# Results for point defects in crystals that contain iodine: maximum atomic spin moment and maximum gap near the Fermi level

The table lists maximum atomic spin moment and maximum gap near the Fermi level for 9 point defects in crystals that contain iodine, calculated with HSEsol in VASP 6.6.1. The geometries were taken from an earlier relaxation with PBE.

```
crystal  crystal structure                                                                defect  max. spin moment of an atom (μB)  max. gap near the Fermi level (eV)
CsI3                  Pnma                                                              8.33% Te                               0.2                                 1.1
LiIO3                 P6_3                                      F interstitial, cell of 31 atoms                               0.1                                 4.0
Na3ICl2              P-3m1  Se-doped, +2.4% biaxial strain in the (0001) plane, cell of 24 atoms                               0.5                                 3.0
LiI              NiAs type                                            Te-doped, cell of 48 atoms                               0.4                                 3.8
GeI2                     –                                    I vacancy, sheet, cell of 35 atoms                               0.1                                 1.6
Mg2AsI                 R3m                                          As vacancy, cell of 27 atoms                               0.0                                 1.9
CsI              CsCl type                                           I vacancy, cell of 31 atoms                               0.0                                 3.6
SrI2                  Pnma                                            Te-doped, cell of 24 atoms                               0.5                                 2.6
BaI2                 P-62m                            Ba vacancy (site 2 of 2), cell of 26 atoms                               0.2                                 3.9
```

For the maximum gap near the Fermi level, the two ends of the table are CsI3 with 8.33% Te at 1.1 eV and the F interstitial in LiIO3 at 4.0 eV. Sorting the crystals by maximum gap near the Fermi level leaves the maximum atomic spin moments without a clear trend.